Volume per atom and band gap of crystals that contain bromine: calculated values

Each row of the table is one of 7 crystals that contain bromine. The columns give volume per atom and band gap, calculated with PBE and the program VASP 6.6.1.

```
crystal                     volume per atom (Å³)  band gap (eV)
ReBr2 (fluorite)                           20.89            0.0
ZnBr3 (I4/mmm)                             30.80            0.0
Te2Br3 (P-3m1)                             36.56            0.0
K3SBr (Pm-3m)                              42.41            1.7
NaSrBr3 (cubic perovskite)                 42.53            3.0
KBr (P6_3/mmc)                             46.46            4.1
TaBr4F (F-43m)                             48.54            0.2
```

A tendency appears when we sort by the volume per atom. As the volume per atom becomes larger, the band gap mostly becomes larger. An exception to the trend: TaBr4F has a larger volume per atom than NaSrBr3 (48.54 Å³ against 42.53 Å³), but a smaller band gap (0.2 eV against 3.0 eV).